**Table of volumes per atom: crystals that contain sulfur**

Below are volumes per atom for 15 crystals that contain sulfur. The values come from PBE calculations run in VASP. Unlike the other columns, the mean atomic mass needs no calculation. The formula fixes it.

| crystal | structure | mean atomic mass (u) | volume per atom (Å³) |
|---|---|---|---|
| Bi3Te2S | P31m | 152.37 | 30.2 |
| SnS | Cmcm | 75.38 | 25.0 |
| Sb3S | Cu3Au type | 99.34 | 24.6 |
| Na3SF | P2_1 | 24.01 | 17.9 |
| GeBiS2Br | P4/mmm | 85.13 | 24.1 |
| Sn4SeS3 | P1 | 81.25 | 27.0 |
| Mg3CdS4 | Fmm2 | 39.20 | 18.7 |
| Ga2S | C222 | 57.17 | 21.1 |
| Hf3SnS4 | P-43m | 97.80 | 22.0 |
| Au2TeS3 | F222 | 102.95 | 22.8 |
| Cd3HgS4 | P3m1 | 83.26 | 26.1 |
| Zr3SeS2 | P4/mmm | 69.46 | 17.5 |
| Cd2S | Pn-3m | 85.63 | 35.1 |
| IrSnS3 | P4mm | 81.42 | 22.4 |
| RbTlS | P-6m2 | 107.30 | 36.5 |

The table shows a tendency: a larger volume per atom goes mostly with a higher mean atomic mass. Against the trend, SnS has a larger volume per atom than Hf3SnS4, 25.0 Å³ against 22.0 Å³, and a mean atomic mass that is lower, 75.38 u against 97.80 u.